**Calculated volumes per atom of crystals of three elements**

The calculations used PBE as implemented in the unnamed plane-wave code. They were carried out for 8 crystals of three elements. The table gives the resulting volumes per atom. Unlike the other columns, the mean atomic mass is fixed by the formula.

```json
[
  {"crystal": "Zn2CdTe3", "structure": "P6_3mc", "mean atomic mass (u)": 104.33, "volume per atom (Å³)": 31.7},
  {"crystal": "Sr4Ta2O", "structure": "P4/nmm", "mean atomic mass (u)": 104.05, "volume per atom (Å³)": 30.0},
  {"crystal": "Zr3TaZn", "structure": "Pm-3m", "mean atomic mass (u)": 104.00, "volume per atom (Å³)": 23.6},
  {"crystal": "Sr6MgAg", "structure": "R-3m", "mean atomic mass (u)": 82.24, "volume per atom (Å³)": 49.5},
  {"crystal": "Y2TaN3", "structure": "P6/mmm", "mean atomic mass (u)": 66.80, "volume per atom (Å³)": 22.8},
  {"crystal": "BeTeS4", "structure": "P-1", "mean atomic mass (u)": 44.14, "volume per atom (Å³)": 24.6},
  {"crystal": "Mg3Ge3N2", "structure": "P-3m1", "mean atomic mass (u)": 39.85, "volume per atom (Å³)": 15.8},
  {"crystal": "FeH2O", "structure": "P4/mmm", "mean atomic mass (u)": 18.46, "volume per atom (Å³)": 9.0}
]
```

The table shows a tendency. A larger volume per atom usually comes with a higher mean atomic mass. Sr6MgAg does not fit this pattern when set beside Sr4Ta2O. Its volume per atom is larger, 49.5 Å³ against 30.0 Å³. Its mean atomic mass is lower, 82.24 u against 104.05 u.